Distance to the site's neighbours and change in volume per atom computed for point defects in crystals that contain copper

We used UPET 0.3.1 with PET-OMat-S to calculate the distance to the site's neighbours and change in volume per atom of 8 point defects in crystals that contain copper, and the table summarizes what came out.

```
crystal   crystal structure                                           defect  mean distance to neighbours (Å)  change in volume (%)
Cu3Pd                P4/mmm    25% Au, −2% biaxial strain in the (001) plane                           2.6288                   0.8
LaCu2Si2             I4/mmm                       Ga-doped, cell of 25 atoms                           2.4999                   0.8
Cu3N              ReO3 type                       Cd-doped, cell of 32 atoms                           2.6713                   0.8
Al5CuWMo             P4/mmm                       Co-doped, cell of 32 atoms                           2.7623                  -0.9
CaLiCu4                Cmmm  25% Zr, +0.5% biaxial strain in the (100) plane                           3.1382                  -1.2
Cu3SbS4               I-42m                        W-doped, cell of 32 atoms                           2.2611                  -1.3
CuI             zinc blende                        S-doped, cell of 32 atoms                           2.2091                  -2.6
Cu5AgSn2               Pmm2                                           25% Ga                           2.7652                  -2.9
```

Sorting the crystals by distance to the site's neighbours gives no clear ordering of the change in volume per atom. Although the distance to the site's neighbours is almost identical for Co-doped Al5CuWMo (2.7623 Å) and Cu5AgSn2 with 25% Ga (2.7652 Å), the change in volume per atom is -0.9 % for the former and -2.9 % for the latter. The largest distance to the site's neighbours in the table belongs to CaLiCu4 with 25% Zr, at 3.1382 Å, while S-doped CuI has the smallest, at 2.2091 Å.